MACE-MPA-0 calculations in MACE 0.3.16 supply the density and mean nearest-neighbour distance for the 11 crystals that contain rhodium of this table.

```
crystal,structure,density (g/cm³),mean nearest-neighbour distance (Å)
LiRhF6,R-3,3.41,1.9284
LaRh2B2C,I4/mmm,7.99,1.9528
YRh3C,Pm-3m,9.40,2.2559
Ga2Rh5As,Pbam,10.57,2.4730
AlCuRh,P3m1,7.85,2.5173
NdRh2Si2,I4/mmm,7.81,2.5736
CuRh,R-3m,10.37,2.6497
LaGa2Rh3,P6/mmm,9.09,2.6546
RhRu2,CdI2 type,11.98,2.6600
MnCoRh6,P-6m2,11.08,2.6603
RhRu3,Cu3Au type,12.00,2.7082
```

As a rule, the density is higher where the mean nearest-neighbour distance is larger, with some exceptions. Compared with YRh3C, NdRh2Si2 has the larger mean nearest-neighbour distance (2.5736 Å against 2.2559 Å) and still the lower density (7.81 g/cm³ against 9.40 g/cm³). A near match in mean nearest-neighbour distance (1.9284 Å for LiRhF6, 1.9528 Å for LaRh2B2C) comes with a clear gap in density (3.41 g/cm³ against 7.99 g/cm³). Of the crystals listed, RhRu3 has the largest mean nearest-neighbour distance, at 2.7082 Å, and LiRhF6 the smallest, at 1.9284 Å.